The table lists distance to the site's neighbours and change in volume per atom for 8 point defects in crystals that contain silicon. All values were calculated at the PET-OMAD-S level with UPET 0.3.1.

```
crystal    crystal structure                      defect  mean distance to neighbours (Å)  change in volume (%)
PtSi                    Pnma                    12.5% Sn                            2.740                   3.9
Ti2Si3Ge                  P2                      25% Nb                            2.708                   1.1
W5Si6Ge4                  Cm  As-doped, cell of 30 atoms                            2.666                   0.1
Si9Sn5                   R3m  In-doped, cell of 42 atoms                            2.593                  -0.1
ZrPtSi2               Pmn2_1  Cu-doped, cell of 32 atoms                            2.563                  -0.6
HfTi3Si8                Amm2  As-doped, cell of 36 atoms                            2.536                   0.6
ZnAu2SiO4              P-3m1   P-doped, cell of 32 atoms                            2.217                 -14.6
Si5Ge4Sn                Imm2   C-doped, cell of 50 atoms                            2.061                  -2.4
```

Crystals with a larger distance to the site's neighbours mostly have a larger change in volume per atom as well. Compare In-doped Si9Sn5 (distance to the site's neighbours 2.593 Å, change in volume per atom -0.1 %) with As-doped HfTi3Si8 (distance to the site's neighbours 2.536 Å, change in volume per atom 0.6 %). Here the crystal with the larger distance to the site's neighbours has the smaller change in volume per atom. Of all entries, PtSi with 12.5% Sn has the largest distance to the site's neighbours, 2.740 Å. C-doped Si5Ge4Sn has the smallest one, 2.061 Å.